### Computed density and mean nearest-neighbour distance across crystals that contain hafnium

Runs with PBEsol in VASP give the density and mean nearest-neighbour distance of 11 crystals that contain hafnium shown below. The formula alone fixes the mean atomic mass, so no calculation enters that column.

| crystal | structure | density (g/cm³) | mean nearest-neighbour distance (Å) | mean atomic mass (u) |
|---|---|---|---|---|
| HfSiGeSnO8 | I-4 | 7.3 | 1.7859 | 43.8 |
| HfAlB4 | Pmmm | 7.6 | 1.9733 | 41.5 |
| HfSi2GeSn2N8 | Pm | 5.8 | 1.8452 | 46.9 |
| Hf2Ni | antifluorite | 12.0 | 2.6504 | 138.6 |
| HfTi3Se8 | P1 | 6.5 | 2.5169 | 79.5 |
| Zr2HfPb3O9 | Pm | 8.7 | 2.0961 | 75.1 |
| HfSi3Pb2N8 | C2 | 7.5 | 1.8129 | 56.4 |
| NaLaHfSnO6 | I-4 | 7.1 | 2.1455 | 55.5 |
| ZrHfIn2 | Pmc2_1 | 9.3 | 2.8406 | 124.8 |
| Hf2WC3 | I4/mmm | 14.0 | 2.2098 | 96.1 |
| HfB | rock salt | 11.4 | 2.3955 | 94.7 |

A higher density mostly goes with a higher mean atomic mass. Compare HfAlB4 with HfTi3Se8: the density of HfAlB4 is higher at 7.6 g/cm³ (against 6.5 g/cm³), but its mean atomic mass of 41.5 u is lower than the 79.5 u of HfTi3Se8. HfTi3Se8 has the heavier atoms but is still less dense than HfAlB4. Its atoms take up more room, 20.28 Å³ against 9.10 Å³. Density is mean atomic mass over volume per atom, so the larger volume accounts for the difference. The density is highest for Hf2WC3, at 14.0 g/cm³, and lowest for HfSi2GeSn2N8, at 5.8 g/cm³. The mean density is 6.7 g/cm³ for the 3 crystals that contain tin and 9.6 g/cm³ for all others.